Below are calculated density, maximum zone-centre phonon frequency without LO shift, minimum optical phonon frequency and formation energy for 6 crystals that contain silicon. Method: LDA, program: VASP 6.6.1.

| crystal | structure | density (g/cm³) | max. phonon at Γ, no LO shift (cm⁻¹) | min. optical phonon at Γ (cm⁻¹) | formation energy (eV/atom) |
|---|---|---|---|---|---|
| SiO2 | C222_1 | 2.256 | 1254.8 | 51.64 | -3.14 |
| Ti3NiSi8 | Pm-3m | 3.728 | 436.2 | -71.78 | -0.19 |
| SiGe | P3m1 | 3.995 | 411.3 | 57.17 | 0.03 |
| TiVSi2 | Pmmm | 4.923 | 439.4 | 86.56 | -0.49 |
| NbSi2 | I4/mmm | 5.761 | 331.6 | 267.31 | -0.53 |
| FeSiAs | half-Heusler | 6.487 | 292.6 | 233.24 | -0.24 |

Of all the crystals here, SiO2 has the lowest density, 2.256 g/cm³, and FeSiAs the highest, 6.487 g/cm³. Crystals with a higher minimum optical phonon frequency mostly have a higher density as well, though not in every case. SiO2 and Ti3NiSi8 go against this. SiO2 has the higher minimum optical phonon frequency of the two (51.64 cm⁻¹ against -71.78 cm⁻¹), yet its density is lower: 2.256 g/cm³ against 3.728 g/cm³.

A negative number in the phonon table marks an imaginary frequency. That means the structure is not stable in this form.